This memo collects calculated mean nearest-neighbour distance and density for 13 crystals that contain carbon. The calculations were run with PBEsol in the unnamed plane-wave code.

<table>
<tr><th>crystal</th><th>mean nearest-neighbour distance (Å)</th><th>density (g/cm³)</th></tr>
<tr><td>Si4Ge5Sn2C (P3m1)</td><td>2.3593</td><td>4.65</td></tr>
<tr><td>Ta2Ge2SnC (I-4m2)</td><td>2.3413</td><td>8.30</td></tr>
<tr><td>Hf2SiC (Pmc2_1)</td><td>2.3334</td><td>11.87</td></tr>
<tr><td>Si9GeSnC (Cm)</td><td>2.2321</td><td>3.26</td></tr>
<tr><td>HfNbCN (P2/m)</td><td>2.2319</td><td>10.97</td></tr>
<tr><td>Si4Ge4SnPbC2 (Cm)</td><td>2.2161</td><td>5.38</td></tr>
<tr><td>Si6GeC (R3m)</td><td>2.1894</td><td>2.92</td></tr>
<tr><td>TiTaV2C4 (C2/m)</td><td>2.0848</td><td>8.20</td></tr>
<tr><td>Si2C (P3m1)</td><td>1.9649</td><td>2.99</td></tr>
<tr><td>Si5GeSnC5 (Pm)</td><td>1.9554</td><td>4.30</td></tr>
<tr><td>Si3GePbC5 (R3m)</td><td>1.9202</td><td>5.85</td></tr>
<tr><td>Si3Ge2C7 (Cm)</td><td>1.7151</td><td>3.87</td></tr>
<tr><td>OsC2 (Pmmn)</td><td>1.6074</td><td>11.03</td></tr>
</table>

At the upper end of the mean nearest-neighbour distance values is Si4Ge5Sn2C, with 2.3593 Å. At the lower end is OsC2, with 1.6074 Å. The mean nearest-neighbour distance does not follow the density in any clear way across this set. HfNbCN and OsC2 have nearly the same density (10.97 g/cm³ and 11.03 g/cm³), yet their values of mean nearest-neighbour distance differ clearly: 2.2319 Å and 1.6074 Å.